The elastic constant C33, elastic constant C12 and elastic constant C11 of crystals of three elements

Calculated elastic constant C33, elastic constant C12 and elastic constant C11 are given for 10 crystals of three elements. The calculations were done with PET-OMat-S in UPET.

| crystal | C33 (GPa) | C12 (GPa) | C11 (GPa) |
|---|---|---|---|
| Ta2NbC3 (P-62c) | 586.5 | 193 | 380 |
| TiCo6W (P-6m2) | 408.5 | 152 | 388 |
| Nb4Cr2C3 (P-3m1) | 390.1 | 143 | 350 |
| HfNb2O6 (P4_2/mnm) | 346.4 | 199 | 304 |
| Sc4InN5 (I4/mmm) | 313.4 | 69 | 383 |
| Al7CuRu8 (I4/mmm) | 282.2 | 89 | 347 |
| YAl8Ni4 (I4/mmm) | 234.2 | 61 | 254 |
| Cr3In2Fe3 (P-6m2) | 219.4 | 84 | 178 |
| NaNbO3 (R3c) | 171.1 | 65 | 187 |
| ScCuSe2 (I-42d) | 71.9 | 52 | 65 |

- Of all entries, the elastic constant C12 of HfNb2O6 is highest (199 GPa). That of ScCuSe2 is lowest (52 GPa).
- A tendency is seen between elastic constant C12 and elastic constant C33. Where the elastic constant C12 is higher, the elastic constant C33 is mostly higher too.
- Against this tendency, the elastic constant C33 of HfNb2O6 (346.4 GPa) is lower than that of TiCo6W (408.5 GPa), although HfNb2O6 has a higher elastic constant C12 (199 GPa against 152 GPa).
- A mean elastic constant C12 of 150 GPa is obtained for the 4 crystals that contain niobium. The remaining crystals give 84 GPa.